Point defects in crystals that contain selenium: defect formation energy, maximum shift of a host atom and outward shift of the neighbours

This table gathers the defect formation energy, maximum shift of a host atom and outward shift of the neighbours of 18 point defects in crystals that contain selenium, all computed at the SevenNet-l3i5 level with SevenNet 0.13.0.

```
crystal      crystal structure                                                              defect  defect formation energy (eV)  max. shift of a host atom (Å)  mean outward shift of neighbours (Å)
Zn3Te2Se                Cmc2_1                          Te vacancy (site 2 of 2), cell of 23 atoms                         2.712                           1.29                                 0.025
InAgSe2                  I-42d                                        In vacancy, cell of 31 atoms                         3.342                           0.52                                -0.281
GaInTeSe                     –                          Ga-on-Te antisite, sheet, cell of 36 atoms                         1.380                           0.10                                 0.071
CdHgTeSe                  Pmm2                                 Te-on-Hg antisite, cell of 32 atoms                         0.916                           0.33                                 0.022
Cd2SeS                    P3m1                    S-on-Se antisite (site 2 of 2), cell of 32 atoms                        -0.050                           0.12                                -0.085
CdSe               zinc blende                                        Cd vacancy, cell of 31 atoms                         1.461                           0.24                                -0.243
Zr2As3Se                  P4mm                Zr vacancy (next to 8 As and 1 Se), cell of 23 atoms                         3.507                           0.09                                -0.053
GeSnSeS                    R3m                                        Sn vacancy, cell of 27 atoms                         0.454                           0.30                                 0.154
Na2Li2TeSe                 R3m                                        Te vacancy, cell of 23 atoms                         2.331                           0.63                                 0.223
BeCdSeS                   Pmm2                                         S vacancy, cell of 31 atoms                         2.214                           0.67                                 0.668
Sb2Se3                       –                          Se-on-Sb antisite, sheet, cell of 35 atoms                         0.530                           0.19                                -0.095
MgZnTeSe                  P3m1                                 Mg-on-Zn antisite, cell of 36 atoms                        -1.160                           0.09                                 0.084
NaLiAl2Se4              C222_1                                        Na vacancy, cell of 31 atoms                         1.898                           0.42                                -0.071
Bi2Sb2Te5Se                  –  Se-on-Bi antisite (next to 1 Se and 5 Te), sheet, cell of 20 atoms                         0.909                           1.24                                 0.152
In2CdSe4                 P-42m                                 In-on-Cd antisite, cell of 28 atoms                         0.006                           0.05                                -0.036
ThGeSe                  I4/mmm                                        Th vacancy, cell of 29 atoms                         3.432                           0.15                                 0.010
Pt2TeSe3                     –                   Se vacancy (site 2 of 3), sheet, cell of 23 atoms                         1.038                           0.17                                 0.084
Zn6SeS5                   P3m1                           S vacancy (site 5 of 5), cell of 35 atoms                         3.934                           0.61                                -0.270
```

Knowing the defect formation energy of one of these crystals says little about its outward shift of the neighbours. The spread in outward shift of the neighbours is bounded by the In vacancy in InAgSe2, at -0.281 Å, and the S vacancy in BeCdSeS, at 0.668 Å. These energies describe neutral defects, where atoms are exchanged with the pure elements.